## Results for crystals of space group Fm-3m that contain oxygen, density and lattice parameter a

For 12 crystals of space group Fm-3m that contain oxygen, density and lattice parameter a were computed with PET-OMAD-S, using UPET, and are collected below. The mean atomic mass follows from the formula alone and is not an output of the runs.

| crystal | mean atomic mass (u) | density (g/cm³) | a (Å) |
|---|---|---|---|
| Sr2NbInO6 | 47.90 | 5.863 | 8.157 |
| Sr2GaSbO6 | 46.27 | 6.278 | 7.881 |
| Ba2TiPbO6 | 62.57 | 7.393 | 8.253 |
| K2TaSbO6 | 47.69 | 6.279 | 7.961 |
| RbW2O6 | 61.02 | 7.778 | 7.769 |
| SrCaSn2O6 | 46.11 | 5.809 | 8.079 |
| BaSrZr2O6 | 50.34 | 5.821 | 8.312 |
| Ca2LiOsO6 | 37.33 | 5.638 | 7.605 |
| Ba2YBiO6 | 66.85 | 7.055 | 8.570 |
| Sr2VInO6 | 43.70 | 5.801 | 7.939 |
| Sr2TaInO6 | 56.70 | 6.935 | 8.159 |
| Rb2NbBiO6 | 56.88 | 6.748 | 8.242 |

The largest lattice parameter a in the table belongs to Ba2YBiO6 (8.570 Å), the smallest lattice parameter a to Ca2LiOsO6 (7.605 Å). As a rule, though with exceptions, the lattice parameter a is larger in crystals whose mean atomic mass is higher. An exception is RbW2O6 against Sr2NbInO6. Its mean atomic mass is higher (61.02 u against 47.90 u), yet its lattice parameter a is smaller (7.769 Å against 8.157 Å). Also off the trend are Rb2NbBiO6 and BaSrZr2O6. The mean atomic mass of Rb2NbBiO6 is higher (56.88 u against 50.34 u), while its lattice parameter a is smaller than that of BaSrZr2O6 (8.242 Å against 8.312 Å). As the varied element moves down its group (Sr2VInO6 7.939 Å, Sr2NbInO6 8.157 Å, Sr2TaInO6 8.159 Å), the lattice parameter a grows at each step. Those that contain barium, 3 in number, average a lattice parameter a of 8.378 Å. For the other crystals the mean is 7.977 Å.